Change in volume per atom and substitution energy for a set of zinc-doped crystals

For 12 zinc-doped crystals, the change in volume per atom and substitution energy were calculated with HSE06 using the unnamed code. The results are given below.

| crystal | crystal structure | defect | change in volume (%) | substitution energy (eV) |
|---|---|---|---|---|
| GeO2 | P3_121 | Zn-doped, cell of 27 atoms | 3.482 | 6.1 |
| Cu2GeS3 | Imm2 | Zn-doped, cell of 30 atoms | 1.539 | -0.2 |
| Ga4InCu3O8 | Pmm2 | Zn-doped, cell of 32 atoms | 0.766 | 1.6 |
| IrO2 | rutile | Zn-doped, cell of 24 atoms | 0.273 | -0.2 |
| AlCo | CsCl type | Zn-doped, cell of 32 atoms | 0.203 | 1.1 |
| LaGa2PtIr | Cmme | Zn-doped, cell of 30 atoms | 0.199 | 1.0 |
| Ru | hcp | Zn-doped, cell of 36 atoms | 0.192 | 0.5 |
| La2GaIn | P4/mmm | Zn-doped, cell of 32 atoms | 0.149 | 0.5 |
| CdSe | rock salt | Zn-doped, cell of 32 atoms | 0.051 | 0.1 |
| NbN | NiAs type | Zn-doped, cell of 36 atoms | -0.168 | 3.8 |
| TiAlCu2 | Heusler | Zn-doped, cell of 32 atoms | -0.200 | 0.5 |
| Nb | bcc | Zn-doped, cell of 32 atoms | -0.573 | 0.0 |

Zn-doped GeO2 shows the largest change in volume per atom, 3.482 %, while Zn-doped Nb shows the smallest change in volume per atom, -0.573 %. Sorting by the substitution energy does not bring the change in volume per atom into any recognizable order. The 3 crystals that contain oxygen have a mean change in volume per atom of 1.507 %, the others one of 0.155 %.